## A table of mean nearest-neighbour distance and surface energy for films that contain iridium

The table lists the calculated mean nearest-neighbour distance and surface energy of 11 films that contain iridium, obtained at the PBE level with the unnamed code.

```
crystal           crystal structure    film  mean nearest-neighbour distance (Å)  surface energy (J/m²)
CoIrSiGe(100)                  P2_1  14.1 Å                               2.3859                  1.159
NiPd2IrGe2(010)              P2_1/m   5.7 Å                               2.4369                  1.451
Ti2NiIrGe2(100)              Pmn2_1   5.8 Å                               2.4720                  1.973
IrSi(100)                      Pnma  13.9 Å                               2.3990                  2.489
Al9Ir2(001)                  P2_1/c  13.1 Å                               2.5144                  1.643
IrWO5(110)                     Amm2   5.5 Å                               1.7755                  0.690
IrRu2(001)                     C2/m  18.7 Å                               2.6304                  3.142
Ni3IrSi2Ge2(100)               I4mm   9.3 Å                               2.3655                  0.930
Al4CuIr(11-20)                 R-3m   8.3 Å                               2.4783                  1.359
CoIrSi4(101)                 P4/mmm   6.4 Å                               2.3100                  1.119
Al2CuIr(110)                   Cmme   8.7 Å                               2.5286                  1.583
```

Among these crystals, IrRu2(001) had the largest mean nearest-neighbour distance, at 2.6304 Å, and IrWO5(110) the smallest, at 1.7755 Å. Broadly, the crystals with the higher surface energies were also those with the larger mean nearest-neighbour distances. A counterexample came from IrSi(100) and Al4CuIr(11-20): with 2.489 J/m² the surface energy of IrSi(100) was higher than the 1.359 J/m² of Al4CuIr(11-20), but its mean nearest-neighbour distance of 2.3990 Å was smaller than 2.4783 Å. Ti2NiIrGe2(100) and Al2CuIr(110) likewise went against the trend. With 1.973 J/m², Ti2NiIrGe2(100) had a higher surface energy than Al2CuIr(110) with 1.583 J/m², while the mean nearest-neighbour distance of Ti2NiIrGe2(100), 2.4720 Å, was smaller than that of Al2CuIr(110), 2.5286 Å.